None of the numbers below were measured. The formation energy and mean nearest-neighbour distance of these 11 crystals that contain silicon were calculated with MACE-MPA-0 in MACE.

| crystal | formation energy (eV/atom) | mean nearest-neighbour distance (Å) |
|---|---|---|
| FeSi (P6_3/mmc) | 0.2203 | 2.236 |
| MgSiSeC (R3m) | 0.1138 | 2.027 |
| W3Si (P4_2/nbc) | -0.0602 | 2.513 |
| Ru2Si (Pnma) | -0.4046 | 2.454 |
| WMoSi4 (I4_1/amd) | -0.4372 | 2.610 |
| TaNbSiC (R3m) | -0.4632 | 2.324 |
| SiGeSN2 (Cm) | -0.5167 | 1.848 |
| Si2N2O (Imm2) | -1.7105 | 1.675 |
| Mg2SiSnO6 (Cc) | -2.5000 | 1.840 |
| SiO2 (P4_12_12) | -2.9815 | 1.624 |
| LuTaSi2O8 (I-4) | -3.0908 | 1.747 |

There is a clear tendency here for a larger mean nearest-neighbour distance to come with a higher formation energy. The trend does not hold for WMoSi4 and FeSi. With 2.610 Å against 2.236 Å, WMoSi4 is the one whose mean nearest-neighbour distance is larger, but its formation energy is lower (-0.4372 eV/atom against 0.2203 eV/atom).

Ru2Si and MgSiSeC break the pattern too: Ru2Si has the larger mean nearest-neighbour distance (2.454 Å against 2.027 Å), yet its formation energy is lower than that of MgSiSeC (-0.4046 eV/atom against 0.1138 eV/atom). No crystal in the table exceeds the mean nearest-neighbour distance of WMoSi4, at 2.610 Å, and none falls below that of SiO2, at 1.624 Å. A similar mean nearest-neighbour distance does not guarantee a similar formation energy. SiGeSN2 and Mg2SiSnO6 are close in mean nearest-neighbour distance (1.848 Å and 1.840 Å) yet differ clearly in formation energy (-0.5167 eV/atom and -2.5000 eV/atom).